Density of states near the Fermi level, density and volume per atom for a set of crystals of space group P3m1

The table lists the density of states near the Fermi level, density and volume per atom of 16 crystals of space group P3m1, calculated with rev-vdW-DF2 in CP2K 2026.2. Mean atomic masses are taken from the formulas, not from the calculations.

```
crystal,DOS within 0.2 eV of the Fermi level (states/eV per atom),mean atomic mass (u),density (g/cm³),volume per atom (Å³)
B2SbN,0.24,39.35,5.28,12.37
InBPN,0.31,42.65,5.07,13.98
Si5Ge2C3,0.20,32.17,3.76,14.22
TaAsF,0.30,91.62,9.19,16.55
AlGaAsN,0.14,46.41,4.50,17.11
InBSbN,0.15,65.35,6.05,17.94
TaMoSeS3,0.42,75.34,6.43,19.45
NbMoSeS3,0.47,60.67,5.17,19.50
ReWTe2S2,0.49,114.89,8.90,21.43
HfTaSnS6,0.27,74.50,5.77,21.45
ZrMoTeS3,0.62,68.49,5.26,21.63
NbMoTe2Se2,0.58,100.33,6.91,24.11
InCuSnBi,0.52,126.51,7.95,26.43
HfMoTe3S,0.29,114.88,7.21,26.46
HfMoTe3Se,0.27,122.70,7.43,27.44
ZrMoTe3Se,0.30,108.16,6.51,27.60
```

Crystals with a higher density mostly have a higher mean atomic mass as well. TaAsF and HfMoTe3S run against this: TaAsF has the higher density (9.19 g/cm³ against 7.21 g/cm³), yet its mean atomic mass is lower (91.62 u against 114.88 u). Density equals mean atomic mass divided by volume per atom. The atoms of HfMoTe3S are heavier than those of TaAsF, but the volume per atom is larger still (26.46 Å³ against 16.55 Å³), so HfMoTe3S is less dense. TaAsF has the highest density, 9.19 g/cm³, and Si5Ge2C3 the lowest, 3.76 g/cm³.